Calculations with MACE-MPA-0+D3(BJ) in MACE 0.3.16 yield the Poisson's ratio, bulk modulus, Young's modulus and formation energy of 13 crystals that contain tungsten, which the table collects.

| crystal | structure | Poisson's ratio | bulk modulus (GPa) | Young's modulus (GPa) | formation energy (eV/atom) |
|---|---|---|---|---|---|
| WMo3S8 | Pmm2 | 0.26 | 73.74 | 107.5 | −0.982 |
| W2MoSeS5 | Cm | 0.22 | 70.07 | 116.0 | −0.903 |
| W3SeS5 | Cm | 0.22 | 65.89 | 110.0 | −0.888 |
| W3MoSe2S6 | Cm | 0.23 | 65.68 | 107.6 | −0.869 |
| WSeS | P-3m1 | 0.28 | 63.93 | 83.2 | −0.761 |
| W2TeS3 | Imm2 | 0.27 | 58.28 | 81.6 | −0.683 |
| WMo2Se6 | Cm | 0.25 | 59.27 | 88.5 | −0.663 |
| WMoTeSe3 | C2/m | 0.27 | 63.06 | 88.7 | −0.529 |
| W2TeSe2S | Cm | 0.29 | 73.52 | 92.0 | −0.526 |
| W2TeSe3 | C2/m | 0.28 | 63.57 | 84.7 | −0.461 |
| Cu2WSe2S2 | Fmm2 | 0.19 | 28.74 | 53.0 | −0.354 |
| WMoTe4 | P-6m2 | 0.25 | 47.47 | 70.7 | −0.180 |
| W3MoTe8 | Pmm2 | 0.25 | 45.48 | 67.0 | −0.138 |

No crystal here exceeds WMo3S8 in bulk modulus, and none falls below Cu2WSe2S2. A higher bulk modulus is, for the most part, accompanied by a higher Young's modulus. WMo3S8 and W2MoSeS5 go against this tendency: WMo3S8 has the higher bulk modulus of the two (73.74 GPa against 70.07 GPa), yet its Young's modulus, 107.5 GPa, is lower than that of W2MoSeS5, 116.0 GPa. The comparison of WSeS with WMo2Se6 gives one more exception. The bulk modulus is higher for WSeS (63.93 GPa) than for WMo2Se6 (59.27 GPa), whereas WSeS's Young's modulus of 83.2 GPa is lower than the 88.5 GPa found for WMo2Se6.